Table: Young's modulus, transverse speed of sound and Poisson's ratio for crystals that contain molybdenum

In this table you will find 10 crystals that contain molybdenum. I computed their Young's modulus, transverse speed of sound and Poisson's ratio with PBEsol, running the unnamed code.

\begin{tabular}{lrrrr}
\hline
crystal & structure & Young's modulus (GPa) & transverse speed of sound (km/s) & Poisson's ratio \\
\hline
CrMo3N4 & P-6m2 & 566.69 & 5.072 & 0.250 \\
Hf2NbMo3N6 & P-62m & 507.46 & 4.354 & 0.243 \\
TaW2Mo2C5 & P-6m2 & 595.64 & 4.352 & 0.233 \\
TiMo2N & P4/nmm & 327.25 & 3.879 & 0.293 \\
HfTi2MoSi4 & Pm & 247.35 & 3.816 & 0.259 \\
TaWMoAs3 & P3m1 & 284.56 & 3.103 & 0.264 \\
TiNbAlMo & F-43m & 137.59 & 2.709 & 0.370 \\
TiTaMo2 & Cmm2 & 196.09 & 2.588 & 0.343 \\
Pt4Mo & I4/m & 335.22 & 2.561 & 0.313 \\
Ta5Mo & Cmmm & 184.39 & 2.054 & 0.359 \\
\hline
\end{tabular}

As a rough rule, the higher the Poisson's ratio, the lower the Young's modulus, with some exceptions. Compare Pt4Mo and HfTi2MoSi4. The Poisson's ratio is 0.313 for Pt4Mo and 0.259 for HfTi2MoSi4, the Young's modulus 335.22 GPa and 247.35 GPa. Here the crystal with the higher Poisson's ratio has the higher Young's modulus, contrary to the trend.

Of the crystals in the table, 3 contain nitrogen. Their mean Poisson's ratio is 0.262, against 0.306 for the remaining ones. I find the highest Poisson's ratio for TiNbAlMo, at 0.370, and the lowest for TaW2Mo2C5, at 0.233.